## Results for crystals that contain sulfur: degree of spin polarisation near the Fermi level and maximum atomic spin moment

Calculated degree of spin polarisation near the Fermi level and maximum atomic spin moment for 7 crystals that contain sulfur are tabulated here. Method: LDA, program: CP2K. The crystal structures had been relaxed with PBEsol before these calculations.

```
crystal	degree of spin polarisation (%)	max. spin moment of an atom (μB)
Co3Sn2SeS (R3m)	20.9	0.2
TiCr3S6 (R3)	89.5	2.6
Y2Cr2S3O3 (P-4m2)	92.7	2.9
FeCu2SnS4 (I-42m)	61.3	3.2
CdFeSO (R3m)	60.5	3.4
CrGe2S3 (Immm)	99.8	3.9
MnFeSO (R3m)	25.9	4.0
```

The degree of spin polarisation near the Fermi level ranges from 20.9 % for Co3Sn2SeS to 99.8 % for CrGe2S3. Knowing the degree of spin polarisation near the Fermi level of a crystal here says little about its maximum atomic spin moment. Crystals that contain chromium, 3 in all, show a mean degree of spin polarisation near the Fermi level of 94.0 %. For the others the mean is 42.1 %.